Results for crystals of the CdI2 type that contain silicon: lattice parameter c, density and Drude plasma energy

Calculations with r2SCAN in the unnamed plane-wave code yield the lattice parameter c, density and Drude plasma energy of 7 crystals of the CdI2 type that contain silicon, which the table collects.

```json
[
  {"crystal": "Ta2Si", "c (Å)": 5.448, "density (g/cm³)": 12.324, "Drude plasma energy (eV)": 4.18},
  {"crystal": "Nb2Si", "c (Å)": 5.313, "density (g/cm³)": 6.682, "Drude plasma energy (eV)": 5.14},
  {"crystal": "SiTe2", "c (Å)": 7.089, "density (g/cm³)": 5.313, "Drude plasma energy (eV)": 3.48},
  {"crystal": "CdSi2", "c (Å)": 4.954, "density (g/cm³)": 4.689, "Drude plasma energy (eV)": 6.33},
  {"crystal": "BaSi2", "c (Å)": 5.378, "density (g/cm³)": 4.191, "Drude plasma energy (eV)": 3.47},
  {"crystal": "SrSi2", "c (Å)": 5.158, "density (g/cm³)": 3.385, "Drude plasma energy (eV)": 2.93},
  {"crystal": "CaSi2", "c (Å)": 4.928, "density (g/cm³)": 2.486, "Drude plasma energy (eV)": 2.96}
]
```

In most cases, where the Drude plasma energy is higher, the density is higher too. CdSi2 and Ta2Si depart from this pattern. The Drude plasma energy is higher for CdSi2 (6.33 eV) than for Ta2Si (4.18 eV), yet the density of CdSi2, at 4.689 g/cm³, is lower than the 12.324 g/cm³ found for Ta2Si. For CaSi2 2.96 eV, SrSi2 2.93 eV, BaSi2 3.47 eV, the Drude plasma energy does not move steadily up or down as the changing element descends the group.